The table lists substitution energy, distance to the site's neighbours and density of states near the Fermi level for 12 point defects in crystals that contain aluminium. All values were calculated with PBEsol in the unnamed plane-wave code.

| crystal | crystal structure | defect | substitution energy (eV) | mean distance to neighbours (Å) | DOS within 0.4 eV of the Fermi level (states/eV per atom) |
|---|---|---|---|---|---|
| Nb2AlN3 | C2/m | O-doped, cell of 36 atoms | −1.8 | 2.1874 | 0.31 |
| Al | I4/mmm | V-doped, cell of 36 atoms | −0.5 | 2.7713 | 0.43 |
| ZnAl4Ni | I422 | Ga-doped, cell of 24 atoms | 0.1 | 2.5660 | 0.36 |
| Al5Mo | R-3c | Si-doped, cell of 48 atoms | 0.5 | 2.7614 | 0.29 |
| Al7Si | P4/mmm | Sn-doped, cell of 64 atoms | 0.5 | 2.9148 | 0.42 |
| ZrAl3 | I4/mmm | Ti-doped, cell of 32 atoms | 0.5 | 2.8476 | 0.28 |
| Ti3Al8W | Amm2 | V-doped, cell of 36 atoms | 0.8 | 2.7778 | 0.54 |
| TaAl3 | I4/mmm | W-doped, cell of 36 atoms | 0.8 | 2.7968 | 0.22 |
| Al3Co | P4/mmm | Au-doped, cell of 32 atoms | 0.9 | 2.6492 | 0.47 |
| Ti3Ta3Al2C4 | P-3m1 | Mo-doped, cell of 48 atoms | 1.1 | 2.2064 | 0.30 |
| AlNi7 | Fm-3m | Zn-doped, cell of 32 atoms | 1.1 | 2.4707 | 1.29 |
| Al3Rh2Ru | P4/mmm | Zn-doped, cell of 24 atoms | 1.3 | 2.5815 | 0.36 |

Knowing the density of states near the Fermi level of a crystal here says little about its distance to the site's neighbours. Sn-doped Al7Si has the largest distance to the site's neighbours in the table, at 2.9148 Å. O-doped Nb2AlN3 has the smallest, at 2.1874 Å. We consider neutral defects only. Each energy assumes that atoms are exchanged with the pure elements.